Here are 12 films that contain oxygen, each with its surface energy and mean nearest-neighbour distance as calculated with rigid-ion Morse in LAMMPS.

| crystal | crystal structure | film | surface energy (J/m²) | mean nearest-neighbour distance (Å) |
|---|---|---|---|---|
| BaSrO2(110) | P4/mmm | 8.0 Å | 0.54 | 2.612 |
| MgO(10-10) | P6_3/mmc | 18.1 Å | 1.08 | 2.016 |
| MgTiO3(0001) | R-3 | 13.9 Å | 1.09 | 1.931 |
| SnO2(100) | I4/m | 5.4 Å | 1.31 | 1.990 |
| CaAl2O4(010) | P2_1/m | 5.7 Å | 1.62 | 1.917 |
| Sc2O3(100) | C2/m | 11.3 Å | 1.70 | 2.096 |
| SnSiO4(010) | Cmmm | 12.8 Å | 1.94 | 1.822 |
| ZrO2(100) | Pca2_1 | 10.6 Å | 2.06 | 2.057 |
| ZrSiO4(110) | I4_1/amd | 4.6 Å | 2.25 | 1.704 |
| ZrGeO4(100) | Cmmm | 13.2 Å | 2.29 | 1.911 |
| SiO2(0001) | P3_221 | 7.3 Å | 2.56 | 1.537 |
| MgZnO2(010) | Cmmm | 3.9 Å | 3.03 | 1.911 |

Where the surface energy is higher, the mean nearest-neighbour distance is usually smaller. Sc2O3(100) and MgTiO3(0001) go against this. Sc2O3(100) has the higher surface energy (1.70 J/m² against 1.09 J/m²), yet its mean nearest-neighbour distance is larger (2.096 Å against 1.931 Å).

ZrO2(100) and CaAl2O4(010) are another exception. ZrO2(100) has the higher surface energy (2.06 J/m² against 1.62 J/m²), yet its mean nearest-neighbour distance is larger than that of CaAl2O4(010): 2.057 Å against 1.917 Å. Of all entries, BaSrO2(110) has the largest mean nearest-neighbour distance (2.612 Å) and SiO2(0001) the smallest mean nearest-neighbour distance (1.537 Å).